Films that contain nickel: surface energy and mean nearest-neighbour distance

This table presents the surface energy and mean nearest-neighbour distance of 10 films that contain nickel. The values were computed with PET-MAD-S 1.6 using UPET 0.3.1.

```
crystal	crystal structure	film	surface energy (J/m²)	mean nearest-neighbour distance (Å)
Ta2Ni(101)	I4/mcm	5.6 Å	3.0	2.49
NbNi3(100)	Pmmn	4.2 Å	2.4	2.44
NbNi2Ge(100)	Pmmn	8.0 Å	2.2	2.42
NiPdSi2(010)	Pmc2_1	17.5 Å	1.9	2.33
YHfCoNi(010)	Pmc2_1	15.4 Å	1.6	2.55
AlGaNi2(110)	Heusler	6.1 Å	1.5	2.44
NiGe(010)	Pnma	3.5 Å	1.3	2.31
NiSb(10-10)	NiAs type	10.2 Å	0.9	2.53
NiCuSb2(10-10)	P-3m1	10.5 Å	0.8	2.52
TlNi2S2(101)	I4/mmm	10.7 Å	0.4	2.36
```

Among the crystals in the table, Ta2Ni(101) has the highest surface energy, at 3.0 J/m², while TlNi2S2(101) has the lowest, at 0.4 J/m². Knowing the surface energy of a crystal in the table gives little indication of its mean nearest-neighbour distance.